Crystals that contain vanadium: mean nearest-neighbour distance and density

Calculations with PET-MAD-S 1.6 in UPET 0.3.1 give the mean nearest-neighbour distance and density of the 9 crystals that contain vanadium listed in the table below.

```
crystal           mean nearest-neighbour distance (Å)  density (g/cm³)
V2Se5 (I4/mmm)                                   2.32              3.5
Na4VSbAs4 (I222)                                 2.64              3.5
Ta3VO10 (Cm)                                     1.84              5.3
TiV (CsCl type)                                  2.70              5.4
Li2TaVO6 (R3)                                    1.85              5.7
V2N (R-3m)                                       1.99              6.2
VMn (CsCl type)                                  2.48              7.5
VWC2 (P-6m2)                                     2.04              9.4
VWC (I-4m2)                                      2.01             11.7
```

One looks in vain here for a clear link between the mean nearest-neighbour distance and the density. The mean nearest-neighbour distance of V2N (1.99 Å) is close to that of VWC (2.01 Å). Their density, however, differs clearly, 6.2 g/cm³ against 11.7 g/cm³.